We calculated the band gaps of 6 crystals that contain sulfur with PBE, using Quantum ESPRESSO, and the results are collected in the table. The crystal structures were relaxed beforehand with PBEsol. Unlike the other columns, the mean atomic mass needs no calculation beyond the chemical formula.

| crystal | band gap (eV) | mean atomic mass (u) |
|---|---|---|
| ZnS (R3m) | 2.24 | 48.7 |
| GeSnS4 (I-4) | 2.05 | 53.3 |
| CsAgP2S6 (Imm2) | 0.91 | 49.5 |
| Pb4SeS3 (Pm-3m) | 0.24 | 125.5 |
| TiAu4S4 (I-42m) | 0.00 | 107.1 |
| Cu2BiS3 (P2_1/c) | 0.00 | 72.0 |

ZnS and CsAgP2S6 have nearly the same mean atomic mass, 48.7 u and 49.5 u, yet their band gaps differ clearly: 2.24 eV against 0.91 eV. On the whole, crystals with a higher mean atomic mass have a smaller band gap, though there are exceptions. The tendency does not always hold. For Pb4SeS3 the mean atomic mass is 125.5 u, for Cu2BiS3 it is 72.0 u. The band gap of Pb4SeS3 is 0.24 eV, which is larger than the 0.00 eV of Cu2BiS3.

The band gaps here come from PBE, which usually gives values smaller than measurement.